We report the work function and density of states near the Fermi level of 8 films with (001) faces. All values were computed with PBE in CP2K 2026.2. Before computing these properties, we relaxed each structure with PBEsol.

| crystal | crystal structure | film | work function (eV) | DOS within 0.2 eV of the Fermi level (states/eV per atom) |
|---|---|---|---|---|
| LaTe(001) | rock salt | 9.6 Å | 2.82 | 0.48 |
| NbC(001) | rock salt | 8.9 Å | 3.78 | 0.38 |
| ReTe2(001) | Pa-3 | 13.1 Å | 4.04 | 0.57 |
| HfTiSi4(001) | P2/c | 6.3 Å | 4.34 | 0.43 |
| NiAs2(001) | – | 9 Å, Ni at the surface | 4.59 | 0.49 |
| Mn2AlInGe2(001) | – | 12 Å, In at the surface | 4.59 | 0.52 |
| AlAu2(001) | – | 9 Å, Au at the surface | 4.82 | 0.31 |
| IrSi(001) | Pnma | 12.5 Å | 4.85 | 0.48 |

IrSi(001) has the largest work function in the table, at 4.85 eV. LaTe(001) has the smallest, at 2.82 eV. Knowing the work function of a crystal here does not indicate its density of states near the Fermi level in any clear way. The work function barely separates AlAu2(001) (4.82 eV) from IrSi(001) (4.85 eV). The density of states near the Fermi level does, with 0.31 states/eV per atom against 0.48 states/eV per atom.